Data set: defect formation energy, maximum shift of a host atom and outward shift of the neighbours of silicon vacancies

The data set covers 12 silicon vacancies. Their defect formation energy, maximum shift of a host atom and outward shift of the neighbours are computed values, from r2SCAN+rVV10 calculations run in the unnamed code.

```
crystal        crystal structure                                      defect  defect formation energy (eV)  max. shift of a host atom (Å)  mean outward shift of neighbours (Å)
Si4C                        C2/m  Si vacancy (site 2 of 4), cell of 29 atoms                         1.179                           0.66                                 -0.35
Si3Ge2                      Imm2  Si vacancy (site 3 of 6), cell of 29 atoms                         3.548                           0.20                                 -0.15
Si3Ge4Sn                    P3m1  Si vacancy (site 3 of 3), cell of 31 atoms                         2.803                           0.38                                 -0.14
SiC4                        R-3m                Si vacancy, cell of 69 atoms                         6.100                           0.21                                 -0.09
CdSiSnO5                    C2/c                Si vacancy, cell of 47 atoms                        13.479                           0.70                                 -0.06
Sc2AlSi2                  P4/mbm                Si vacancy, cell of 29 atoms                         2.085                           0.10                                 -0.03
Si3N4                     P6_3/m                Si vacancy, cell of 41 atoms                         9.142                           0.21                                  0.11
SiGeO4                      Cmmm                Si vacancy, cell of 23 atoms                        15.355                           0.18                                  0.12
Zn2SiO4                    I-42d                Si vacancy, cell of 27 atoms                        14.689                           0.35                                  0.19
ZrHf2Si4SnO16               Immm  Si vacancy (site 2 of 2), cell of 23 atoms                        13.308                           0.64                                  0.30
Nb2Si3C5                    Imm2  Si vacancy (site 2 of 2), cell of 29 atoms                         1.651                           0.31                                  0.30
Tl2HgSiTe4                 I-42m                Si vacancy, cell of 31 atoms                         2.207                           0.87                                  0.55
```

There is no discernible trend connecting outward shift of the neighbours with defect formation energy in this set. The Si vacancy in Tl2HgSiTe4 has the largest outward shift of the neighbours of all entries, at 0.55 Å. At the other end is the Si vacancy in Si4C, with -0.35 Å. Only neutral defects are included. Their energies are for atoms exchanged with the pure elements.